The table lists effective electron mass and minimum direct gap for 6 crystals that contain oxygen. We compute all values with PBEsol+U in Quantum ESPRESSO. The structures come from an earlier relaxation with r2SCAN, a different method from the one used here.

| crystal | structure | electron mass (mₑ) | minimum direct gap (eV) |
|---|---|---|---|
| BaCu2O2 | I4/mmm | 0.24 | 0.43 |
| BaCaHf2O6 | Amm2 | 0.70 | 4.08 |
| Ba2TiPbO6 | P4/mmm | 0.30 | 1.25 |
| MgHfO3 | P4mm | 0.40 | 2.42 |
| Ba2ZrTiO6 | P4/mmm | 0.61 | 2.62 |
| MgTiO3 | P4mm | 0.54 | 3.69 |

The minimum direct gap and the effective electron mass tend to rise together here: a larger minimum direct gap usually comes with a larger effective electron mass. Compare MgTiO3 with Ba2ZrTiO6: the minimum direct gap of MgTiO3 is larger (3.69 eV against 2.62 eV), and still its effective electron mass is smaller, at 0.54 mₑ against 0.61 mₑ. For the minimum direct gap, BaCaHf2O6 leads the table with 4.08 eV, and BaCu2O2 comes last with 0.43 eV.